### Calculated band gaps of crystals that contain oxygen

Calculated band gaps for 10 crystals that contain oxygen. Method: PBEsol. Code: Quantum ESPRESSO. Mean atomic mass is not a calculated result. It follows from the formula.

| crystal | mean atomic mass (u) | band gap (eV) |
|---|---|---|
| ZnAlAuO4 (R3m) | 50.5 | 0.00 |
| Li4NbO4 (I4/m) | 20.5 | 0.00 |
| CuAuO2 (R-3m) | 73.1 | 0.00 |
| Ba2CuHgO4 (P4/mmm) | 75.3 | 0.00 |
| CaLa2BiO6 (R-3) | 62.3 | 0.00 |
| Sr2MnSiO6 (P-3m1) | 35.4 | 1.34 |
| NaLaSn2O6 (Amm2) | 49.5 | 1.58 |
| LiNb2AgO6 (R3) | 39.7 | 2.11 |
| ZnSi2GeO6 (R3) | 29.0 | 3.15 |
| Al2SiO5 (Pnnm) | 20.3 | 4.89 |

Trend: larger band gap, lower mean atomic mass. It holds for most rows, not all. NaLaSn2O6 and Li4NbO4 go against this. Band gap: 1.58 eV for NaLaSn2O6, 0.00 eV for Li4NbO4. Mean atomic mass: 49.5 u for NaLaSn2O6, 20.5 u for Li4NbO4. So NaLaSn2O6 has the larger band gap but the higher mean atomic mass. Of these crystals, 3 contain silicon. Their band gaps average 3.13 eV, against 0.53 eV for the others.

Band gaps from PBEsol are usually smaller than measured ones.